This page collects defect formation energy and maximum shift of a host atom for 15 carbon vacancies. All values come from PET-OMat-S calculations in UPET 0.3.1.

\begin{tabular}{lrrrr}
\hline
crystal & crystal structure & defect & defect formation energy (eV) & max. shift of a host atom (Å) \\
\hline
ScInCS & P3m1 & C vacancy, cell of 35 atoms & -0.67 & 0.23 \\
Zr2NbMoC4 & C2/m & C vacancy (next to 2 Mo, 1 Nb and 3 Zr), cell of 31 atoms & 0.13 & 0.18 \\
Ta2NbC3 & I4/mmm & C vacancy (next to 1 Nb and 5 Ta), cell of 29 atoms & 0.24 & 0.09 \\
Si3C & P3m1 & C vacancy (site 2 of 2), cell of 31 atoms & 0.52 & 1.35 \\
Hf2Ta3Nb3C8 & Cm & C vacancy (site 5 of 8), cell of 31 atoms & 0.77 & 0.09 \\
Ti2CN & P4/mmm & C vacancy, cell of 31 atoms & 0.85 & 0.09 \\
TaSiC2 & P3m1 & C vacancy (site 6 of 6), cell of 35 atoms & 1.00 & 0.52 \\
Zr2CN & P4/mmm & C vacancy, cell of 31 atoms & 1.43 & 0.09 \\
HfTaNb2C3 & R3m & C vacancy (next to 3 Hf and 3 Ta), cell of 27 atoms & 1.84 & 0.08 \\
Zr2Hf2CN3 & R-3m & C vacancy, cell of 31 atoms & 2.03 & 0.07 \\
TaNbCN & Pmm2 & C vacancy, cell of 31 atoms & 2.12 & 0.03 \\
Nb2C & CdI2 type & C vacancy, cell of 26 atoms & 2.50 & 0.07 \\
ScNbInC & P-6m2 & C vacancy, cell of 31 atoms & 2.59 & 0.07 \\
Si4SnC5 & R3m & C vacancy (site 4 of 5), cell of 29 atoms & 3.76 & 0.05 \\
C & P6\_3/mmc & C vacancy, cell of 47 atoms & 5.17 & 0.12 \\
\hline
\end{tabular}

Most crystals that have a larger maximum shift of a host atom show a lower defect formation energy. One departure is seen for the C vacancy in C, whose maximum shift of a host atom of 0.12 Å is larger than the 0.08 Å of the C vacancy in HfTaNb2C3, while its defect formation energy of 5.17 eV is higher than the 1.84 eV of the C vacancy in HfTaNb2C3. The defect energies assume neutral defects and atoms exchanged with the pure elements.